Using the unnamed code with PBE, the distance to the site's neighbours, change in volume per atom and maximum gap near the Fermi level were calculated for 6 point defects in crystals that contain gold, and the results are collected below.

```
crystal    crystal structure                                        defect  mean distance to neighbours (Å)  change in volume (%)  max. gap near the Fermi level (eV)
LiAuTe                  Fddd                    Mg-doped, cell of 24 atoms                             2.72                  -3.4                                0.37
AuBr                    Fddd  25% S, +2% biaxial strain in the (110) plane                             2.24                  -2.8                                1.62
ScAuSn          half-Heusler                    Hf-doped, cell of 24 atoms                             2.80                  -0.1                                0.20
NbAu3Se3S                R3m                     W-doped, cell of 32 atoms                             2.43                   0.4                                0.38
AuPS4                    I-4                    Cd-doped, cell of 24 atoms                             2.57                   3.0                                1.25
LiAuO                 I4/mmm                                        25% Pb                             2.63                  16.1                                0.64
```

Maximum gap near the Fermi level and distance to the site's neighbours broadly run against each other in this set, with a larger maximum gap near the Fermi level usually matched by a smaller distance to the site's neighbours. Cd-doped AuPS4 and W-doped NbAu3Se3S run against this tendency. The maximum gap near the Fermi level of Cd-doped AuPS4 is larger (1.25 eV against 0.38 eV), yet its distance to the site's neighbours is larger (2.57 Å against 2.43 Å).